**Results for crystals of two elements: c-axis product of resistivity and mean free path and c-axis Drude plasma energy**

For 8 crystals of two elements, the c-axis product of resistivity and mean free path and c-axis Drude plasma energy were calculated with LDA using FLEUR, and the results are given below. The crystal structures used here had been relaxed beforehand with PBE. The mean atomic mass is not a calculated result but follows directly from the chemical formula.

| crystal | structure | c-axis product of resistivity and mean free path (×10⁻¹⁶ Ω m²) | c-axis Drude plasma energy (eV) | mean atomic mass (u) |
|---|---|---|---|---|
| RhIr | P4/mmm | 3.88 | 9.496 | 147.6 |
| AlAg | P4/mmm | 8.59 | 8.505 | 67.4 |
| SnPb | P4/mmm | 9.05 | 8.404 | 163.0 |
| CuAu | P4/mmm | 9.13 | 8.122 | 130.3 |
| CaAg | CsCl type | 9.41 | 6.289 | 74.0 |
| AgPd | P4/mmm | 12.38 | 6.140 | 107.1 |
| NiCu | P4/mmm | 9.10 | 5.106 | 61.1 |
| ZrHf | WC type | 13.74 | 3.655 | 134.9 |

At the upper end of the range of c-axis Drude plasma energy lies RhIr with 9.496 eV. At the lower end lies ZrHf with 3.655 eV. A tendency is seen for the c-axis product of resistivity and mean free path to be smaller where the c-axis Drude plasma energy is higher. One deviation is found for CaAg and NiCu. The c-axis Drude plasma energy is 6.289 eV for CaAg and 5.106 eV for NiCu, while the c-axis product of resistivity and mean free path is 9.41 ×10⁻¹⁶ Ω m² and 9.10 ×10⁻¹⁶ Ω m², so the c-axis product of resistivity and mean free path of CaAg is larger despite its higher c-axis Drude plasma energy.